## Crystals of space group P3m1: minimum direct gap and effective electron mass

For 21 crystals of space group P3m1, the minimum direct gap and effective electron mass were calculated with PBEsol, using Quantum ESPRESSO, and the results are collected in the following table. The mean atomic mass is not a result of the calculations. It follows directly from the chemical formula.

| crystal | minimum direct gap (eV) | mean atomic mass (u) | electron mass (mₑ) |
|---|---|---|---|
| KLiS2 | 1.3 | 27.5 | 0.60 |
| AlGa2BN4 | 3.0 | 29.2 | 0.29 |
| HfSi5C6 | 1.1 | 32.6 | 0.48 |
| Sc2GaN3 | 2.4 | 33.6 | 0.31 |
| Zn3BeO4 | 1.3 | 33.6 | 0.24 |
| YScO3 | 4.0 | 36.4 | 0.95 |
| Ti2SiPbO8 | 1.6 | 38.3 | 0.78 |
| Y3Al2GaN6 | 1.8 | 39.5 | 0.25 |
| LaYSc2O6 | 3.4 | 41.4 | 1.50 |
| La2YSc3O9 | 3.1 | 43.0 | 1.78 |
| CsKSnF6 | 5.5 | 45.0 | 0.66 |
| Mg6Cd2Se3S5 | 1.3 | 48.0 | 0.21 |
| CaZnCd2O4 | 0.4 | 49.3 | 0.13 |
| CsKHfF6 | 7.3 | 51.6 | 0.54 |
| YGaIn2N4 | 0.4 | 55.5 | 0.11 |
| MgCd2S3 | 1.5 | 57.6 | 0.16 |
| Zn5PbS6 | 1.1 | 60.5 | 0.82 |
| Ga3In3AsP5 | 0.6 | 65.3 | 0.06 |
| MgZn3Se4 | 1.4 | 67.0 | 0.11 |
| ZnCdTe2 | 0.7 | 108.2 | 0.07 |
| Cd6Te5Se | 0.4 | 116.0 | 0.05 |

On the whole, the crystals with the larger effective electron mass are also those with the larger minimum direct gap. Zn5PbS6 and Y3Al2GaN6 form an exception: with effective electron mass values of 0.82 mₑ and 0.25 mₑ, the minimum direct gap of Zn5PbS6 (1.1 eV) is smaller than that of Y3Al2GaN6 (1.8 eV).